## Calculated densities of states near the Fermi level for crystals of two elements

Below you find the densities of states near the Fermi level for 6 crystals of two elements. The numbers are calculated values. We used PW91+SOC in GPAW. The geometry of each crystal was relaxed earlier, using PBE. No calculation is behind the mean atomic mass. You can read it off the formula.

```
crystal    structure  mean atomic mass (u)  DOS within 0.2 eV of the Fermi level (states/eV per atom)
In3Cu7            C2                  78.9                                                        0.3
TiPt            R-3m                 121.5                                                        1.4
TiPt       CsCl type                 121.5                                                        1.5
TiPt            Pmma                 121.5                                                        1.1
TiMo            Cmmm                  71.9                                                        1.2
ZrW2     cubic Laves                 153.0                                                        0.5
```

In this table, the mean atomic mass and the density of states near the Fermi level show no clear relation.